# Computed mean nearest-neighbour distance, surface energy, density of states near the Fermi level and work function for a set of films that contain gold

We report the mean nearest-neighbour distance, surface energy, density of states near the Fermi level and work function of 15 films that contain gold. Every value results from a calculation with PBEsol in the unnamed code.

```
crystal             crystal structure    film  mean nearest-neighbour distance (Å)  surface energy (J/m²)  DOS within 0.2 eV of the Fermi level (states/eV per atom)  work function (eV)
AuSn2Sb2(001)                    C2/c   6.5 Å                                 2.68                   0.40                                                      0.358                4.37
AuSn2(111)                   fluorite  11.6 Å                                 2.86                   0.47                                                      0.419                4.10
NaAuPb(110)                      Fmmm   9.8 Å                                 2.88                   0.49                                                      0.305                3.32
RbIn2Au4(101)                  I4/mcm   9.1 Å                                 2.81                   0.66                                                      0.368                3.40
CoCu2Au3Sn6(10-10)              P-3m1   7.2 Å                                 2.62                   0.88                                                      0.570                4.29
In2AgAuO4(11-20)                P-6m2   6.6 Å                                 2.05                   0.90                                                      0.072                4.72
Li2Mg4CoAu(11-20)                R-3m   9.0 Å                                 2.66                   1.01                                                      0.572                3.88
SrZnAu5(100)                    I-4m2   3.6 Å                                 2.77                   1.08                                                      0.358                4.89
Zn5Au(10-10)                    P-62m   4.1 Å                                 2.56                   1.12                                                      0.389                4.14
AlAu2(001)                     I4/mmm   4.4 Å                                 2.74                   1.34                                                      0.432                4.84
AuPt(11-20)                   WC type   7.0 Å                                 2.65                   1.69                                                      0.748                5.18
AgAu2Pt3(010)                    Amm2   4.2 Å                                 2.65                   1.84                                                      1.223                5.12
Ti3Au(111)                 Cu3Au type  11.6 Å                                 2.81                   2.02                                                      1.573                4.36
Ta8Au(001)                     I4/mmm   6.8 Å                                 2.75                   3.01                                                      1.138                4.15
Nb8Au(100)                     I4/mmm  19.3 Å                                 2.77                   3.04                                                      1.054                3.92
```

- A higher surface energy mostly goes with a higher density of states near the Fermi level in this set.
- The trend does not hold for In2AgAuO4(11-20) and AuSn2(111). Although the surface energy of In2AgAuO4(11-20) is higher (0.90 J/m² against 0.47 J/m²), its density of states near the Fermi level is lower (0.072 states/eV per atom against 0.419 states/eV per atom).
- The highest surface energy belongs to Nb8Au(100) (3.04 J/m²) and the lowest surface energy to AuSn2Sb2(001) (0.40 J/m²).